### Crystals of four elements: band gap, volume per atom and formation energy

The band gap, volume per atom and formation energy of 17 crystals of four elements follow. They were calculated with VASP, using r2SCAN. Mean atomic mass comes from the chemical formula alone, not from the calculations.

\begin{tabular}{lrrrr}
\hline
crystal & band gap (eV) & volume per atom (Å³) & formation energy (eV/atom) & mean atomic mass (u) \\
\hline
HfNb7C2N6 (Pmm2) & 0.00 & 10.983 & -1.14 & 59 \\
TiAl4Co6Mo (I4/mmm) & 0.00 & 11.746 & -0.38 & 50 \\
Fe3CoNi6Pt2 (Pm) & 0.00 & 11.812 & -0.14 & 81 \\
KLiTa2O6 (Cmmm) & 2.67 & 12.401 & -2.88 & 50 \\
BaCaNb2O6 (Amm2) & 0.00 & 13.304 & -3.10 & 46 \\
Ti3Cu5IrW (Amm2) & 0.00 & 13.720 & -0.09 & 84 \\
La3YZr4O14 (R-3m) & 4.23 & 14.065 & -3.86 & 50 \\
BaSrHf2O6 (Cmmm) & 4.21 & 14.106 & -3.74 & 68 \\
RbKSn2O3 (R-3m) & 1.39 & 22.405 & -1.62 & 59 \\
Ba4Ti3SnS12 (I4mm) & 0.21 & 23.469 & -1.71 & 60 \\
ScInAu2S4 (P222\_1) & 1.38 & 24.483 & -0.79 & 85 \\
Cs2PtBr3F3 (Fmm2) & 1.75 & 28.968 & -1.82 & 84 \\
Zn4Hg5Te6S3 (P1) & 0.00 & 29.084 & -0.36 & 118 \\
NaSrInHg (P4/nmm) & 0.00 & 29.245 & -0.37 & 107 \\
Cs2Rb2Au7Sn2 (R3m) & 0.00 & 31.067 & -0.41 & 158 \\
Cs2Ag4BrCl5 (Amm2) & 2.72 & 31.398 & -1.14 & 80 \\
ZnHg4Te4Se (I-4) & 0.00 & 32.812 & -0.27 & 146 \\
\hline
\end{tabular}

- There is a positive tendency. Where the mean atomic mass is higher, the volume per atom is mostly larger too.
- An exception: Fe3CoNi6Pt2 has a higher mean atomic mass than RbKSn2O3 (81 u against 59 u). Its volume per atom is smaller all the same (11.812 Å³ against 22.405 Å³).
- HfNb7C2N6 is also an exception. Its mean atomic mass is higher than that of BaCaNb2O6, 59 u against 46 u. Yet its volume per atom is smaller: 10.983 Å³ against 13.304 Å³.
- Compare Ti3Cu5IrW and ScInAu2S4. Mean atomic mass: 84 u and 85 u. Volume per atom: 13.720 Å³ and 24.483 Å³. Similar mean atomic mass, different volume per atom.
- Of all entries, ZnHg4Te4Se has the largest volume per atom: 32.812 Å³. At the other end is HfNb7C2N6, with 10.983 Å³.
- Split the table. The 3 crystals that contain caesium average 30.478 Å³ in volume per atom. The others average 18.831 Å³.